We calculated ionisation energy, minimum direct gap, surface energy and electron affinity for 6 films with (010) faces with PBEsol, using GPAW. The table gives the results.

```
crystal          crystal structure    film  ionisation energy (eV)  minimum direct gap (eV)  surface energy (J/m²)  electron affinity (eV)
BaGa2As2(010)               P2_1/c  19.7 Å                     3.5                      0.9                    0.8                    2.69
MgSnO2(010)                 P2_1/m   3.5 Å                     4.8                      1.8                    0.8                    3.01
Zn2BeSeS2(010)                Imm2   5.6 Å                     5.7                      2.5                    0.6                    3.58
Cd4Se3S(010)                    Cm   6.4 Å                     5.9                      1.8                    0.3                    4.08
InCdAgSe3(010)                  Cm  10.7 Å                     5.5                      0.9                    0.3                    4.57
BaTiAg2Se4(010)               I222   7.5 Å                     5.6                      1.3                    0.2                    4.34
```

Crystals with a higher surface energy mostly have a smaller electron affinity. One exception is InCdAgSe3(010) compared with BaTiAg2Se4(010): its surface energy is higher (0.3 J/m² against 0.2 J/m²), but its electron affinity is larger (4.57 eV against 4.34 eV).